### Ionisation energy, electron affinity and mean nearest-neighbour distance in films with (001) faces that contain oxygen

The ionisation energy, electron affinity and mean nearest-neighbour distance of 11 films with (001) faces that contain oxygen were calculated with PBE in Quantum ESPRESSO and are tabulated below.

```
crystal         crystal structure                     film  ionisation energy (eV)  electron affinity (eV)  mean nearest-neighbour distance (Å)
GeO2(001)                    Pa-3                    7.1 Å                     7.9                     6.4                                 1.83
TiO2(001)                I4_1/amd                    7.3 Å                     6.3                     4.7                                 1.94
TiNbO4(001)                P2_1/c                    5.1 Å                     4.4                     4.2                                 1.89
TaNO(001)                    C2/m                    6.4 Å                     6.0                     4.0                                 1.94
MgTi2O5(001)                 Cmcm                   10.1 Å                     6.1                     3.9                                 1.85
CaMoO4(001)                I4_1/a                    5.8 Å                     7.4                     3.8                                 1.87
LuNbO4(001)                  P2/c                    5.2 Å                     7.4                     3.5                                 1.92
GaBiO3(001)                  C2/m                   20.7 Å                     5.0                     3.2                                 2.05
ZrO2(001)                  P2_1/c                    5.3 Å                     7.0                     3.1                                 1.99
Sr2ZrHfO6(001)             P2_1/c                    5.9 Å                     5.0                     1.8                                 2.09
Ba2Sr3O5(001)                   –  13 Å, Ba at the surface                     2.3                     1.1                                 2.57
```

The mean nearest-neighbour distance ranges from 1.83 Å for GeO2(001) to 2.57 Å for Ba2Sr3O5(001). In most cases the mean nearest-neighbour distance is smaller where the electron affinity is larger.

The tendency does not hold for TiO2(001) and CaMoO4(001): the electron affinity of TiO2(001) is larger (4.7 eV against 3.8 eV), while its mean nearest-neighbour distance is larger (1.94 Å against 1.87 Å). The comparison of TiNbO4(001) with MgTi2O5(001) also runs counter to the tendency. The electron affinity of TiNbO4(001) is larger (4.2 eV against 3.9 eV), while its mean nearest-neighbour distance (1.89 Å) is larger than that of MgTi2O5(001) (1.85 Å).